Calculated with AM05 in VASP, the lattice parameter a and density of 6 crystals of space group Fm-3m that contain oxygen are collected in the table below.

```
crystal     a (Å)  density (g/cm³)
Sr2TaGaO6  7.8953             7.04
Sr2TaAlO6  7.7866             6.74
Ba2ZrHfO6  8.3528             7.30
Ba2TiSnO6  8.1045             6.70
Sr2TaInO6  8.1769             6.89
Ba2TaBiO6  8.5889             7.97
```

The highest density in the table belongs to Ba2TaBiO6 (7.97 g/cm³), the lowest to Ba2TiSnO6 (6.70 g/cm³). Crystals with a higher density mostly have a larger lattice parameter a as well. One exception is Sr2TaGaO6: its density is higher than that of Ba2TiSnO6 (7.04 g/cm³ against 6.70 g/cm³), yet its lattice parameter a is smaller (7.8953 Å against 8.1045 Å).